For 16 films with (110) faces, we calculated the minimum direct gap, ionisation energy and electron affinity with SCAN, using VASP. The results are collected in the table below. The crystal structures had been relaxed with r2SCAN before these calculations.

| crystal | crystal structure | film | minimum direct gap (eV) | ionisation energy (eV) | electron affinity (eV) |
|---|---|---|---|---|---|
| YN(110) | rock salt | 6.9 Å | 1.217 | 2.96 | 1.75 |
| ScInN2(110) | P4/mmm | 9.1 Å | 0.820 | 3.92 | 3.67 |
| SrCaOsH6(110) | F-43m | 10.4 Å | 2.283 | 4.09 | 1.80 |
| ZrCoBi(110) | half-Heusler | 8.8 Å | 0.377 | 4.20 | 3.85 |
| AlSb(110) | zinc blende | 13.2 Å | 1.462 | 5.04 | 4.15 |
| TlCuSe2(110) | I-42d | 8.3 Å | 0.251 | 5.06 | 4.81 |
| PaYO4(110) | I4_1/amd | 7.5 Å | 3.430 | 5.17 | 1.84 |
| CdGeAs2(110) | I-42d | 8.6 Å | 0.976 | 5.18 | 4.44 |
| SiC(110) | zinc blende | 7.7 Å, H-capped | 2.570 | 5.29 | 2.87 |
| GaAs(110) | zinc blende | 4.0 Å | 2.014 | 5.40 | 3.64 |
| HgSe(110) | zinc blende | 4.3 Å | 1.247 | 5.52 | 4.27 |
| TlI(110) | CsCl type | 14.9 Å | 2.324 | 5.78 | 3.73 |
| CdS(110) | zinc blende | 10.3 Å | 1.927 | 6.23 | 4.31 |
| SrCl2(110) | fluorite | 12.2 Å | 5.261 | 6.44 | 1.18 |
| GeO2(110) | I-42d | 9.0 Å | 2.813 | 8.47 | 5.67 |
| SiO2(110) | C222_1 | 4.4 Å | 6.338 | 8.78 | 2.44 |

- Crystals with a larger minimum direct gap tend to have a higher ionisation energy as well, although the trend is not strict.
- An example that departs from the trend is PaYO4(110). Its minimum direct gap of 3.430 eV lies above the 1.927 eV of CdS(110), yet its ionisation energy is lower: 5.17 eV against 6.23 eV.
- The 3 crystals that contain oxygen have a mean minimum direct gap of 4.194 eV, the others one of 1.748 eV.
- The values of the minimum direct gap span a range between TlCuSe2(110), at 0.251 eV, and SiO2(110), at 6.338 eV.